### Results of a calculation of mean nearest-neighbour distance and surface energy for films that contain scandium

We calculated the mean nearest-neighbour distance and surface energy of 13 films that contain scandium with PET-MAD-S 1.6 as implemented in UPET, and the table that follows reports the values obtained.

```
crystal           crystal structure    film  mean nearest-neighbour distance (Å)  surface energy (J/m²)
Sc3AlN4(010)                   C2/m   6.2 Å                                 1.98                   2.68
ScCu2N2Cl(11-20)              P-6m2   4.8 Å                                 1.99                   0.82
ScAlGaN3(110)                  I4mm   6.5 Å                                 2.02                   1.20
YSc2N3(10-10)                 P-3m1   5.6 Å                                 2.03                   3.14
Y2ScGaN4(11-20)                 R3m   8.2 Å                                 2.14                   2.10
YSc5N6(010)                    Cmmm  20.4 Å                                 2.21                   1.60
ScBSe3(100)                   I-4m2   7.2 Å                                 2.22                   0.32
YScInN3(110)                   I4mm   9.3 Å                                 2.25                   1.04
Sc2Pt(001)                     Pnma  16.5 Å                                 2.65                   1.41
ScZnPd(100)                    Cmcm   6.4 Å                                 2.65                   1.60
ScRu(110)                 CsCl type  18.2 Å                                 2.73                   2.14
ScInAu2(110)                Heusler   4.7 Å                                 2.83                   0.98
ScGa(110)                 CsCl type   4.7 Å                                 2.90                   1.21
```

The surface energy of YSc2N3(10-10), 3.14 J/m², is the highest in the set, whereas that of ScBSe3(100), 0.32 J/m², is the lowest. Sorting the crystals by surface energy does not bring their mean nearest-neighbour distance into any recognizable order.